## Calculated bulk modulus and Young's modulus of crystals that contain antimony

The following table gives calculated values for 15 crystals that contain antimony: the bulk modulus and Young's modulus, obtained with MACE-MPA-0+D3(BJ) in MACE.

```
crystal,bulk modulus (GPa),Young's modulus (GPa)
Ti4Co4SbAs3 (P-43m),193.8,215.1
TaNb3Sb4 (Fdd2),167.5,192.9
Y2TaSbO8 (P2),129.4,168.9
Al6Sb5P (Cm),63.2,71.4
Al3In3Sb2As2P2 (Cm),66.8,70.1
AlGa3In2Sb6 (Cm),51.9,60.9
GaInSb2 (P-4m2),49.3,54.3
ZnSnSbP (I2_12_12_1),62.7,53.5
BiSb3Te4Se2 (Cm),33.8,45.4
BiSbTe2Se (P2_1/m),33.8,45.3
Bi2Sb6Te6Se5S (Pm),36.4,43.9
Sb2Te2Se (P-1),34.0,43.0
Sb4Te3S3 (P2/m),30.5,37.1
BiSbI6 (P312),7.7,13.0
BiSbI3Cl3 (P3),7.4,9.9
```

Of the crystals in the table, Ti4Co4SbAs3 has the highest bulk modulus (193.8 GPa) and BiSbI3Cl3 has the lowest bulk modulus (7.4 GPa). Crystals with a higher Young's modulus tend to have a higher bulk modulus as well, though not without exception. Not every pair follows the tendency. BiSb3Te4Se2 has the higher Young's modulus (45.4 GPa, compared with 43.9 GPa for Bi2Sb6Te6Se5S), yet its bulk modulus is lower (33.8 GPa, compared with 36.4 GPa). If we take only the 5 crystals that contain bismuth, the mean bulk modulus is 23.8 GPa. The crystals outside this group give a mean of 84.9 GPa.